### Crystals of space group Immm that contain carbon: volume per atom and lattice parameter b

The table lists the volume per atom and lattice parameter b of 20 crystals of space group Immm that contain carbon. All values were calculated with MACE-MPA-0 in MACE 0.3.16. Calculations of this kind do not show whether a crystal can be made, and some of the crystals here exist only on paper.

| crystal | volume per atom (Å³) | b (Å) |
|---|---|---|
| Ti2TaC3 | 10.515 | 4.372 |
| HfTi2CN2 | 10.484 | 4.386 |
| Sc3CoC4 | 11.082 | 4.389 |
| Ta2VC3 | 10.564 | 4.395 |
| Ta3W2C5 | 10.908 | 4.430 |
| Nb2WCN2 | 10.850 | 4.431 |
| TiNb2C3 | 10.987 | 4.441 |
| Ta3Mo2C5 | 10.971 | 4.442 |
| Ta2WC3 | 10.985 | 4.444 |
| TaNb2CN2 | 11.114 | 4.477 |
| TaNb2C3 | 11.352 | 4.495 |
| Zr2Nb3CN4 | 11.630 | 4.511 |
| Mg3RuC4 | 11.273 | 4.518 |
| ZrNb2CN2 | 11.525 | 4.555 |
| Hf3Ti2C5 | 11.732 | 4.557 |
| Sc3RuC4 | 11.493 | 4.581 |
| Zr2HfCN2 | 12.263 | 4.584 |
| Sc3RhC4 | 11.703 | 4.585 |
| ZrHf2C3 | 12.792 | 4.677 |
| Si2SnCO8 | 9.216 | 6.090 |

In most pairs of crystals, the one with the larger volume per atom also had the larger lattice parameter b. An example that did not follow was TaNb2CN2 against Si2SnCO8. The volume per atom was 11.114 Å³ for TaNb2CN2 and 9.216 Å³ for Si2SnCO8, yet the lattice parameter b of TaNb2CN2 (4.477 Å) was smaller than that of Si2SnCO8 (6.090 Å). The 4 crystals that contain zirconium averaged 12.053 Å³ in volume per atom, while all other crystals averaged 10.952 Å³. Of all entries, ZrHf2C3 had the largest volume per atom, at 12.792 Å³, and Si2SnCO8 the smallest, at 9.216 Å³.